Calculations with PBE in Quantum ESPRESSO supply the formation energies of the 17 crystals that contain nitrogen gathered in the following table. The mean atomic mass is given by the chemical formula alone and was not calculated.

<table>
<tr><th>crystal</th><th>mean atomic mass (u)</th><th>formation energy (eV/atom)</th></tr>
<tr><td>TaNbGa2N4 (P3m1)</td><td>58.67</td><td>-0.46</td></tr>
<tr><td>PdN2 (I4_1/amd)</td><td>44.81</td><td>1.90</td></tr>
<tr><td>HfWN2 (Ama2)</td><td>97.59</td><td>-0.95</td></tr>
<tr><td>MgAgN (half-Heusler)</td><td>48.73</td><td>0.25</td></tr>
<tr><td>ScGaPN (I-4m2)</td><td>39.91</td><td>-0.58</td></tr>
<tr><td>Al3GaPN3 (P6_3mc)</td><td>27.96</td><td>-0.85</td></tr>
<tr><td>Y2AlIn2N5 (Imm2)</td><td>50.45</td><td>-0.67</td></tr>
<tr><td>ScAl2Ga4SbN8 (I-4m2)</td><td>38.23</td><td>-0.51</td></tr>
<tr><td>Ta3CN2 (Ama2)</td><td>97.15</td><td>-0.90</td></tr>
<tr><td>CsWN2F (P4/mmm)</td><td>72.75</td><td>-0.56</td></tr>
<tr><td>Al2Ga4AsN5 (P3m1)</td><td>39.82</td><td>-0.59</td></tr>
<tr><td>MgTiN2 (Pnma)</td><td>25.05</td><td>-1.31</td></tr>
<tr><td>Ta2Nb4N3 (C2/m)</td><td>86.17</td><td>-0.95</td></tr>
<tr><td>Al3SbPN (Imm2)</td><td>41.28</td><td>-0.35</td></tr>
<tr><td>Nb2RuN3 (P-62m)</td><td>54.82</td><td>-0.38</td></tr>
<tr><td>Zr2Hf3N5 (C2/m)</td><td>78.80</td><td>-1.74</td></tr>
<tr><td>GaIn4N5 (R-3m)</td><td>59.90</td><td>0.30</td></tr>
</table>

Here the mean atomic mass and the formation energy appear to vary independently of each other. Across the table, the formation energy is highest for PdN2 (1.90 eV/atom) and lowest for Zr2Hf3N5 (-1.74 eV/atom).